Table of maximum atomic spin moment and mean nearest-neighbour distance, crystals of three elements

The table lists 8 crystals of three elements with their maximum atomic spin moment and mean nearest-neighbour distance, calculated with PBE in VASP 6.6.1. The mean atomic mass requires no calculation beyond the formula.

| crystal | structure | max. spin moment of an atom (μB) | mean atomic mass (u) | mean nearest-neighbour distance (Å) |
|---|---|---|---|---|
| NaMnP | P4/nmm | 1.523 | 36.3 | 2.5018 |
| FeCoSi | P-3m1 | 2.695 | 47.6 | 2.3998 |
| AlCoCu2 | R3m | 1.157 | 53.3 | 2.5158 |
| Mn6FeNi7 | P4/mmm | 3.544 | 56.9 | 2.5162 |
| Mn3Zn4Cu | Im-3m | 3.305 | 61.2 | 2.6070 |
| Co2CuRu | Cm | 1.614 | 70.6 | 2.5157 |
| VWGe4 | F222 | 0.550 | 87.6 | 2.5884 |
| Mn2ZnPt | P4/mmm | 3.552 | 92.6 | 2.6637 |

The mean nearest-neighbour distance ranges from 2.3998 Å for FeCoSi to 2.6637 Å for Mn2ZnPt. Where the mean atomic mass is higher, the mean nearest-neighbour distance is mostly larger too. Co2CuRu and Mn6FeNi7 run against this. Co2CuRu has the higher mean atomic mass (70.6 u against 56.9 u), but its mean nearest-neighbour distance, 2.5157 Å, is smaller than the 2.5162 Å of Mn6FeNi7.